For 11 crystals that contain selenium, the formation energy and volume per atom were calculated with PET-OMAD-S using UPET, and the results are collected in the table below. The mean atomic mass in the table is not a calculated result but follows directly from the chemical formula.

| crystal | mean atomic mass (u) | formation energy (eV/atom) | volume per atom (Å³) |
|---|---|---|---|
| Cu3Se2 (P-42_1m) | 69.72 | -0.13 | 16.79 |
| Pb4Te3Se (R3m) | 161.32 | -0.19 | 41.59 |
| TlSe (I4/mcm) | 141.68 | -0.25 | 27.49 |
| PdSe (P4_2/m) | 92.70 | -0.33 | 19.45 |
| Sn4TeSeS6 (R3m) | 72.81 | -0.37 | 24.40 |
| ZnPb3Se4 (P3m1) | 125.36 | -0.37 | 32.54 |
| Zn6Te4SeS (P-4m2) | 84.48 | -0.49 | 25.47 |
| ZnBe2Cd4HgSe8 (Cm) | 85.34 | -0.53 | 24.33 |
| Mg2Cd2Te3Se (Fmm2) | 91.90 | -0.66 | 32.01 |
| SrCu2Se2 (I4/mmm) | 74.53 | -0.84 | 19.39 |
| Ti5Se3S (Cm) | 56.48 | -1.22 | 17.15 |

At 41.59 Å³, the volume per atom of Pb4Te3Se is the largest in the set. At the other end, Cu3Se2 has a volume per atom of 16.79 Å³. As a rule, though not in every case, the mean atomic mass is higher where the volume per atom is larger. The tendency does not hold for Zn6Te4SeS and PdSe. The volume per atom is 25.47 Å³ for Zn6Te4SeS and 19.45 Å³ for PdSe, while the mean atomic mass is 84.48 u and 92.70 u respectively, so the mean atomic mass of Zn6Te4SeS is lower. For the 4 entries that contain tellurium, the mean volume per atom comes to 30.87 Å³. For all other entries it is 22.45 Å³. The calculations cannot confirm that all of these crystals can be made. Some have so far been described only on paper.